## Calculated change in volume per atom and distance to the site's neighbours of point defects in crystals that contain sulfur

This report covers 11 point defects in crystals that contain sulfur. For each of them I calculated the change in volume per atom and distance to the site's neighbours with CHGNet 0.3.0 in the chgnet package, and the table gives the values.

```
crystal     crystal structure                      defect  change in volume (%)  mean distance to neighbours (Å)
Cd4SeS3                 P-43m  Sb-doped, cell of 32 atoms                  1.98                            2.792
ZnS                    P6_3mc  As-doped, cell of 32 atoms                  0.73                            2.373
Mg2ZnCdS4                R-3m                      25% Cl                 17.83                            3.050
SnS2                    Fd-3m                      25% Si                 -4.75                            2.348
Zn3SeS2                    Cm                      25% Sb                  5.60                            2.595
BaFe2S4                P6_322  Co-doped, cell of 28 atoms                 -4.33                            2.116
PbS                 rock salt  Mo-doped, cell of 32 atoms                 -2.78                            2.541
Na6S2ClO8F              Fm-3m  Pb-doped, cell of 36 atoms                  3.29                            2.529
Cu2ZnSnS4               I-42m                      25% Mn                  2.51                            2.427
CuAgHgSnS4                I-4  Zn-doped, cell of 64 atoms                  0.44                            2.377
Li2S             antifluorite                       5% Cl                  1.22                            2.635
```

I see a general tendency for a larger change in volume per atom to go with a larger distance to the site's neighbours. I note an exception in Pb-doped Na6S2ClO8F compared with Li2S with 5% Cl: its change in volume per atom is larger (3.29 % versus 1.22 %), while its distance to the site's neighbours is smaller (2.529 Å versus 2.635 Å).